Summary of band gaps across crystals of space group C2/m that contain oxygen

For 10 crystals of space group C2/m that contain oxygen, the table lists band gaps. These are calculated values, obtained with PW91 in VASP. These calculations start from structures relaxed earlier with PBE. The mean atomic masses come straight from the chemical formulae rather than from the calculations.

```
crystal    band gap (eV)  mean atomic mass (u)
Ba2LaNbO6          3.079                    60
TiO2               2.721                    27
V2Cd2O7            2.401                    40
Hf3GeO8            2.262                    61
Cd2Sb2O7           0.835                    53
HfRuPb2O6          0.000                    79
VO2                0.000                    28
Ti2VWO8            0.000                    38
Cd2Bi2O7           0.000                    69
Sr2HfRuO6          0.000                    55
```

I can't see any clear relation between band gap and mean atomic mass in this table.